## Change in volume per atom and gap between filled and empty levels of germanium-doped crystals that contain silicon from calculation

The table below lists the change in volume per atom and gap between filled and empty levels of 9 germanium-doped crystals that contain silicon. I calculated all values with PBEsol in VASP 6.6.1.

| crystal | crystal structure | defect | change in volume (%) | gap between filled and empty levels (eV) |
|---|---|---|---|---|
| Si | R-3 | Ge-doped, cell of 32 atoms | 0.417 | 0.0 |
| CoSi | P2_13 | Ge-doped, cell of 32 atoms | 0.814 | 0.0 |
| Si3Sn | P-3m1 | Ge-doped, cell of 32 atoms | 0.430 | 0.0 |
| SrSi2 | P4_332 | Ge-doped, cell of 24 atoms | 0.583 | 0.0 |
| ZrBeSi | P6_3/mmc | Ge-doped, cell of 24 atoms | 0.460 | 0.0 |
| SiSn | zinc blende | Ge-doped, cell of 32 atoms | -1.453 | 0.3 |
| Si5SnC6 | P3m1 | Ge-doped, cell of 48 atoms | 0.568 | 0.7 |
| NaSi | C2/c | Ge-doped, cell of 32 atoms | 0.139 | 1.1 |
| SiC | wurtzite | Ge-doped, cell of 48 atoms | 0.582 | 2.1 |

There is no clear tendency linking the gaps between filled and empty levels and the changes in volume per atom of these crystals. I find the largest change in volume per atom for Ge-doped CoSi, 0.814 %, and the smallest for Ge-doped SiSn, -1.453 %. Averaged over the 3 crystals that contain tin, the change in volume per atom is -0.152 %, compared with 0.499 % for the remaining crystals.